A table of formation energy, elastic constant C33 and Young's modulus for crystals of space group R32

Each row is one of 12 crystals of space group R32, and the columns give its formation energy, elastic constant C33 and Young's modulus as calculated with PET-MAD-S 1.6 using UPET 0.3.1.

| crystal | formation energy (eV/atom) | C33 (GPa) | Young's modulus (GPa) |
|---|---|---|---|
| In4Se3S3 | −0.6883 | 103.8 | 59 |
| AlInSe3 | −0.7583 | 116.8 | 73 |
| Au5Sn | 0.0047 | 141.0 | 49 |
| Zr3W3Sb2 | −0.0344 | 227.0 | 183 |
| Hf3W3Sb2 | −0.0199 | 253.4 | 202 |
| Ti3W3Sb2 | −0.1755 | 270.5 | 233 |
| TaRu11 | −0.0652 | 514.8 | 339 |
| Ru11W | −0.0143 | 537.0 | 356 |
| HfNb5N6 | −1.4466 | 560.2 | 432 |
| TiNb5N6 | −1.4457 | 588.7 | 448 |
| TaNb2N3 | −1.3713 | 656.3 | 496 |
| TaV2N3 | −1.3817 | 798.3 | 575 |

In most cases a crystal with a higher elastic constant C33 than another also has a higher Young's modulus. One pair that goes against it is Au5Sn (elastic constant C33 141.0 GPa, Young's modulus 49 GPa) and In4Se3S3 (elastic constant C33 103.8 GPa, Young's modulus 59 GPa). Au5Sn has the higher elastic constant C33, yet its Young's modulus is lower. Take the 4 crystals that contain nitrogen. Their mean Young's modulus is 488 GPa, against 187 GPa for the others.